**Films that contain lithium: mean nearest-neighbour distance and minimum direct gap**

The following table contains calculated values of mean nearest-neighbour distance and minimum direct gap for 13 films that contain lithium. The calculations were carried out in GPAW with PBEsol.

```json
[
  {"crystal": "LiGaTe2(11-20)", "crystal structure": "R3m", "film": "6.5 Å", "mean nearest-neighbour distance (Å)": 2.5620, "minimum direct gap (eV)": 1.0},
  {"crystal": "LiAlS2(11-20)", "crystal structure": "R3m", "film": "11.3 Å", "mean nearest-neighbour distance (Å)": 2.2279, "minimum direct gap (eV)": 2.3},
  {"crystal": "LiCl(001)", "crystal structure": "rock salt", "film": "7.6 Å", "mean nearest-neighbour distance (Å)": 2.4900, "minimum direct gap (eV)": 5.9},
  {"crystal": "LiInS2(11-20)", "crystal structure": "R3m", "film": "3.8 Å", "mean nearest-neighbour distance (Å)": 2.4424, "minimum direct gap (eV)": 3.2},
  {"crystal": "KLiZnS2(100)", "crystal structure": "I-4m2", "film": "7.8 Å", "mean nearest-neighbour distance (Å)": 2.4779, "minimum direct gap (eV)": 2.6},
  {"crystal": "Rb2LiRhCl6(10-10)", "crystal structure": "P-3m1", "film": "17.9 Å", "mean nearest-neighbour distance (Å)": 2.5566, "minimum direct gap (eV)": 1.6},
  {"crystal": "LiBr(10-10)", "crystal structure": "wurtzite", "film": "3.6 Å", "mean nearest-neighbour distance (Å)": 2.4404, "minimum direct gap (eV)": 5.3},
  {"crystal": "RbLiS(100)", "crystal structure": "P4/nmm", "film": "13.1 Å", "mean nearest-neighbour distance (Å)": 2.7042, "minimum direct gap (eV)": 2.4},
  {"crystal": "Li2S(110)", "crystal structure": "antifluorite", "film": "4.0 Å", "mean nearest-neighbour distance (Å)": 2.3776, "minimum direct gap (eV)": 3.4},
  {"crystal": "LiInTe2(11-20)", "crystal structure": "P3m1", "film": "4.5 Å", "mean nearest-neighbour distance (Å)": 2.6780, "minimum direct gap (eV)": 2.2},
  {"crystal": "LiI(001)", "crystal structure": "rock salt", "film": "8.9 Å", "mean nearest-neighbour distance (Å)": 2.8869, "minimum direct gap (eV)": 4.4},
  {"crystal": "LiBeAs(100)", "crystal structure": "P4/nmm", "film": "11.2 Å", "mean nearest-neighbour distance (Å)": 2.3751, "minimum direct gap (eV)": 1.6},
  {"crystal": "Li2Se(111)", "crystal structure": "antifluorite", "film": "10.3 Å", "mean nearest-neighbour distance (Å)": 2.5573, "minimum direct gap (eV)": 3.2}
]
```

The largest mean nearest-neighbour distance in the table is found for LiI(001) (2.8869 Å), and the smallest mean nearest-neighbour distance for LiAlS2(11-20) (2.2279 Å). From these values, no clear connection between minimum direct gap and mean nearest-neighbour distance can be drawn.